We calculated the density, mean nearest-neighbour distance and density of states near the Fermi level for 15 crystals of two elements with HISS in the unnamed plane-wave code. The results are given in the table. We obtained the mean atomic mass from the formula of each crystal, not from the calculations.

| crystal | density (g/cm³) | mean nearest-neighbour distance (Å) | mean atomic mass (u) | DOS within 0.2 eV of the Fermi level (states/eV per atom) |
|---|---|---|---|---|
| V2W (I4/mmm) | 11.46 | 2.603 | 95.2 | 0.94 |
| Cu2Ir (CdI2 type) | 13.88 | 2.576 | 106.4 | 0.50 |
| TiSi2 (Fddd) | 4.21 | 2.507 | 34.7 | 0.26 |
| Al2Ni (P2_1/m) | 4.72 | 2.452 | 37.6 | 0.30 |
| Hf5Se4 (I4/m) | 10.59 | 2.739 | 134.3 | 0.29 |
| WP2 (Cmc2_1) | 9.45 | 2.245 | 81.9 | 0.13 |
| Ni2Ir7 (P-31m) | 20.47 | 2.602 | 162.5 | 0.71 |
| Cr3Rh (Pm-3n) | 9.03 | 2.351 | 64.7 | 0.73 |
| In2Cu (I4/mcm) | 8.25 | 2.771 | 97.7 | 0.26 |
| TiB (I4_1/amd) | 4.73 | 2.089 | 29.3 | 0.30 |
| IrO2 (rutile) | 12.03 | 1.938 | 74.7 | 0.36 |
| AlMo3 (Pm-3n) | 8.86 | 2.525 | 78.7 | 0.35 |
| Al7Ir (Cmmm) | 5.28 | 2.712 | 47.6 | 0.27 |
| Re3Si (Pm-3n) | 17.58 | 2.473 | 146.7 | 0.69 |
| HgS (rock salt) | 9.36 | 2.743 | 116.3 | 0.29 |

Crystals with a higher density mostly had a higher mean atomic mass as well, though the tendency was not strict. For IrO2 compared with In2Cu, the tendency was reversed. The density was 12.03 g/cm³ against 8.25 g/cm³, while the mean atomic mass was 74.7 u against 97.7 u, so IrO2 had the higher density and still the lower mean atomic mass. For In2Cu the mean atomic mass was higher than for IrO2, but the density was lower. The volume per atom explained this: 19.7 Å³ for In2Cu, 10.3 Å³ for IrO2. With density equal to mean atomic mass over volume per atom, the larger volume gave In2Cu the lower value. The comparison of V2W and HgS gave a further exception. For V2W the density came out higher, at 11.46 g/cm³ against 9.36 g/cm³, and the mean atomic mass came out lower, at 95.2 u against 116.3 u. The heavier atoms of HgS would have raised its density, yet it was less dense than V2W. This was because each atom of HgS occupied more space, 20.6 Å³ against 13.8 Å³. Mean atomic mass divided by volume per atom gives the density, so the volume difference decided it. Taking only the 3 crystals that contain aluminium, we obtained a mean density of 6.29 g/cm³, compared with 10.92 g/cm³ for all others. The highest density in the table belonged to Ni2Ir7, at 20.47 g/cm³, while TiSi2 had the lowest density, at 4.21 g/cm³.